## Results for crystals that contain gold: density, volume per atom, formation energy and density of states near the Fermi level

The table below lists the density, volume per atom, formation energy and density of states near the Fermi level of 11 crystals that contain gold. I calculated all values with PBEsol in Quantum ESPRESSO 7.5.

```json
[
  {"crystal": "Au4NCl (I-4m2)", "density (g/cm³)": 12.99, "volume per atom (Å³)": 17.84, "formation energy (eV/atom)": 0.583, "DOS within 0.2 eV of the Fermi level (states/eV per atom)": 0.2},
  {"crystal": "Zn2CuAuSi2 (F222)", "density (g/cm³)": 8.25, "volume per atom (Å³)": 15.01, "formation energy (eV/atom)": 0.084, "DOS within 0.2 eV of the Fermi level (states/eV per atom)": 0.3},
  {"crystal": "AgAu3 (Cu3Au type)", "density (g/cm³)": 17.23, "volume per atom (Å³)": 16.84, "formation energy (eV/atom)": -0.051, "DOS within 0.2 eV of the Fermi level (states/eV per atom)": 0.3},
  {"crystal": "In2NiCu2Au (P3m1)", "density (g/cm³)": 11.31, "volume per atom (Å³)": 14.98, "formation energy (eV/atom)": -0.064, "DOS within 0.2 eV of the Fermi level (states/eV per atom)": 0.3},
  {"crystal": "Ga3Au (Amm2)", "density (g/cm³)": 9.61, "volume per atom (Å³)": 17.55, "formation energy (eV/atom)": -0.065, "DOS within 0.2 eV of the Fermi level (states/eV per atom)": 0.4},
  {"crystal": "Al3InAu2 (Fmm2)", "density (g/cm³)": 8.95, "volume per atom (Å³)": 18.24, "formation energy (eV/atom)": -0.195, "DOS within 0.2 eV of the Fermi level (states/eV per atom)": 0.4},
  {"crystal": "HfAu7Pt (Imm2)", "density (g/cm³)": 18.97, "volume per atom (Å³)": 17.04, "formation energy (eV/atom)": -0.224, "DOS within 0.2 eV of the Fermi level (states/eV per atom)": 0.5},
  {"crystal": "K2Au3 (Immm)", "density (g/cm³)": 8.47, "volume per atom (Å³)": 26.25, "formation energy (eV/atom)": -0.248, "DOS within 0.2 eV of the Fermi level (states/eV per atom)": 0.2},
  {"crystal": "AlAu2 (P6_3/mmc)", "density (g/cm³)": 14.32, "volume per atom (Å³)": 16.27, "formation energy (eV/atom)": -0.295, "DOS within 0.2 eV of the Fermi level (states/eV per atom)": 0.2},
  {"crystal": "MgGaAu2 (P6_3/mmc)", "density (g/cm³)": 11.38, "volume per atom (Å³)": 17.81, "formation energy (eV/atom)": -0.449, "DOS within 0.2 eV of the Fermi level (states/eV per atom)": 0.2},
  {"crystal": "Li4InAu2Sn (R3m)", "density (g/cm³)": 8.20, "volume per atom (Å³)": 16.59, "formation energy (eV/atom)": -0.524, "DOS within 0.2 eV of the Fermi level (states/eV per atom)": 0.3}
]
```

The density of states near the Fermi level and the volume per atom do not appear to be related in any clear way here. I find the largest volume per atom for K2Au3 (26.25 Å³) and the smallest for In2NiCu2Au (14.98 Å³).